## Volume per atom and net spin moment per atom across crystals of space group P-6m2

Table below has 11 crystals of space group P-6m2. Columns: volume per atom and net spin moment per atom. All values calculated with PBE in the unnamed code.

```
crystal    volume per atom (Å³)  net moment per atom (μB)
Mn2AsCl                   19.35                       0.0
Fe7Sn4                    15.65                       1.4
TiPbN2                    15.50                       0.3
Co7Sn4                    14.72                       0.5
Mn6SnBi                   14.38                       1.3
Fe7Ge4                    12.93                       1.2
Ni2BrN                    12.80                       0.0
Co3Cu5                    12.61                       0.6
Mn3Cr3Ge2                 12.16                       0.5
Fe7Si4                    11.88                       1.0
TiCo4Ge                   11.79                       0.2
```

For volume per atom, Mn2AsCl is at the top with 19.35 Å³ and TiCo4Ge at the bottom with 11.79 Å³. In this table, volume per atom does not track net spin moment per atom in any visible way.

3 crystals contain germanium. Their mean volume per atom is 12.29 Å³. The others average 14.61 Å³. Group trend for volume per atom: Fe7Si4 11.88 Å³, Fe7Ge4 12.93 Å³, Fe7Sn4 15.65 Å³. It rises at every step.

With PBE, volumes are usually a little too large. Densities are a little too low as a result.